We calculated densities of states near the Fermi level for 9 crystals that contain aluminium with PW91, using FLEUR, and put the results in the table below. Before any of this, the crystal structures were relaxed using PBE. The mean atomic mass follows directly from the chemical formula, so no calculation was needed for it.

| crystal | structure | DOS within 0.2 eV of the Fermi level (states/eV per atom) | mean atomic mass (u) |
|---|---|---|---|
| Al5Ag | C2/m | 0.35 | 40.46 |
| Al4Ni3 | C2/m | 0.51 | 40.57 |
| ZrAl3 | Cu3Au type | 0.46 | 43.04 |
| Al3FeCo4 | Im-3m | 0.38 | 46.57 |
| TiNbAl2 | P4/mmm | 0.67 | 48.68 |
| HfAl3Co4 | Im-3m | 0.53 | 61.90 |
| LiAl2Ir | Heusler | 0.39 | 63.28 |
| LuAl2 | cubic Laves | 0.59 | 76.31 |
| La3AlB | Pm-3m | 1.04 | 90.90 |

In most cases, a crystal with a higher mean atomic mass also has a higher density of states near the Fermi level. Al3FeCo4 and Al4Ni3 don't follow the trend. The mean atomic mass of Al3FeCo4 is 46.57 u, that of Al4Ni3 40.57 u, yet Al3FeCo4 has the lower density of states near the Fermi level: 0.38 states/eV per atom against 0.51 states/eV per atom. The highest density of states near the Fermi level in the table belongs to La3AlB, at 1.04 states/eV per atom, and the lowest to Al5Ag, at 0.35 states/eV per atom.